## The density and mean nearest-neighbour distance of crystals that contain iron

For 14 crystals that contain iron, the table gives the density and mean nearest-neighbour distance as SevenNet-l3i5 calculations in SevenNet yield them. Unlike the other columns, the mean atomic mass needs no calculation, since the formula fixes it.

| crystal | structure | density (g/cm³) | mean atomic mass (u) | mean nearest-neighbour distance (Å) |
|---|---|---|---|---|
| NaFeO2 | C2/m | 4.18 | 27.71 | 2.158 |
| V2FeCuO7 | C2 | 4.08 | 30.30 | 1.801 |
| Fe5SiB2 | I4/mcm | 6.97 | 41.12 | 2.108 |
| LaFeO3 | cubic perovskite | 6.51 | 48.55 | 2.142 |
| FeCoP | Pnma | 7.46 | 48.58 | 2.189 |
| Fe4Co | R-3m | 7.95 | 56.46 | 2.471 |
| MnFeCo6 | Fm-3m | 8.78 | 58.05 | 2.495 |
| AlFeBi2O6 | R-3 | 8.33 | 59.68 | 2.041 |
| Fe3CoNiPd | Amm2 | 8.84 | 65.26 | 2.488 |
| V6FePt | Pm-3 | 8.80 | 69.57 | 2.400 |
| CrInFeCu | P4mm | 8.19 | 71.55 | 2.550 |
| RbFeBr4 | P4/mmm | 3.77 | 76.82 | 2.705 |
| NdFeCoGe2 | I-4m2 | 8.01 | 80.86 | 2.513 |
| FePtSb | P-62m | 12.32 | 124.23 | 2.602 |

Of all entries, RbFeBr4 shows the largest mean nearest-neighbour distance (2.705 Å), while V2FeCuO7 shows the smallest (1.801 Å). On the whole, the mean atomic mass grows with the mean nearest-neighbour distance: where the mean nearest-neighbour distance is larger, the mean atomic mass is mostly higher too. Compare NaFeO2 with AlFeBi2O6: the mean nearest-neighbour distance of NaFeO2, 2.158 Å, exceeds that of AlFeBi2O6, 2.041 Å, yet the mean atomic mass of NaFeO2, 27.71 u, is lower than the 59.68 u of AlFeBi2O6. We also find the reverse behaviour for MnFeCo6 and V6FePt: the mean nearest-neighbour distance of MnFeCo6 (2.495 Å) is larger than that of V6FePt (2.400 Å), but the mean atomic mass of MnFeCo6 (58.05 u) is lower than that of V6FePt (69.57 u).